Below are 13 crystals of space group Pmmm with their volume per atom, Young's modulus and bulk modulus. All values are calculated: PET-MAD-S 1.6, run in UPET.

```
crystal       volume per atom (Å³)  Young's modulus (GPa)  bulk modulus (GPa)
MgAl3B8                        8.6                  305.2                 180
Sc3AlN4                       10.6                  401.1                 209
Nb8C3N5                       11.1                  298.0                 261
ZnCu2Hg                       14.3                   81.6                 105
Ti2ZnSi                       14.8                  129.5                 123
Ti3NbSi4                      14.8                  146.8                 136
AgPtW3Mo3                     15.6                  212.1                 230
Ta4Si3Ge                      16.1                  227.9                 172
ZrTaSi2                       16.9                  148.6                 128
BaLaAu10                      21.9                   23.5                  93
NaSc2AgTeSe3                  22.9                  102.0                  79
Li2In3Sn2Pb                   24.2                   35.1                  41
CsKCa2As2                     38.3                   33.8                  25
```

A larger volume per atom tends to go with a lower bulk modulus, though not in every case. Ta4Si3Ge and ZnCu2Hg go against this. Ta4Si3Ge has the larger volume per atom (16.1 Å³ against 14.3 Å³), yet its bulk modulus is higher: 172 GPa against 105 GPa.

The tendency fails likewise for Nb8C3N5 and MgAl3B8. Of the two, Nb8C3N5 has the larger volume per atom (11.1 Å³ versus 8.6 Å³), but its bulk modulus is higher, at 261 GPa versus 180 GPa. The volume per atom is largest for CsKCa2As2, with 38.3 Å³, and smallest for MgAl3B8, with 8.6 Å³.